Point defects in crystals that contain germanium: change in volume per atom and distance to the site's neighbours

Calculated values (PET-OMat-S, UPET) of the change in volume per atom and distance to the site's neighbours are tabulated for 17 point defects in crystals that contain germanium.

| crystal | crystal structure | defect | change in volume (%) | mean distance to neighbours (Å) |
|---|---|---|---|---|
| GeO2 | P3_221 | 16.7% N | -1.314 | 1.8541 |
| CrCuGe2O6 | R3 | Ti-doped, cell of 40 atoms | 0.478 | 2.0494 |
| GeSn5N8 | F-43m | 20% Sb | 1.291 | 2.1015 |
| Si3Ge2SnN8 | Pm | Bi-doped, cell of 28 atoms | 3.451 | 2.1628 |
| Zr2TiGeO8 | Pmmm | 25% La | 5.304 | 2.3253 |
| Si3Ge2C | Cm | 25% As | 0.285 | 2.4186 |
| SiGe3 | P6_3mc | 16.7% Al, −1.6% biaxial strain in the (0001) plane | 1.942 | 2.4747 |
| Si3Ge8Sn5 | Pm | 12.5% P | -0.495 | 2.5442 |
| Si5GeSn4 | R3m | 6.67% P | -0.021 | 2.5504 |
| NiGe | Pnma | 25% Fe | -0.693 | 2.5761 |
| PtGe2 | Pnnm | 12.5% Ga, +1% biaxial strain in the (100) plane | 0.539 | 2.5779 |
| SiGe2 | P3m1 | 12.5% Sb | 5.320 | 2.6481 |
| Ni2Pd2SiGe3 | Pm | 12.5% Mn, +3% biaxial strain in the (001) plane | 0.402 | 2.6789 |
| PdPtSiGe | Pm | 12.5% Ga | -0.177 | 2.7040 |
| TiPtGe | half-Heusler | Lu-doped, cell of 24 atoms | 2.331 | 2.7139 |
| Si2GeSn | P-4m2 | Bi-doped, cell of 32 atoms | 2.409 | 2.7389 |
| LiGe | I4_1/amd | 8.33% Si | -0.905 | 2.7843 |

The change in volume per atom of SiGe2 with 12.5% Sb, 5.320 %, is the largest change in volume per atom in the table. At the other end stands GeO2 with 16.7% N with -1.314 %. The change in volume per atom is of no clear help in judging the distance to the site's neighbours for these crystals.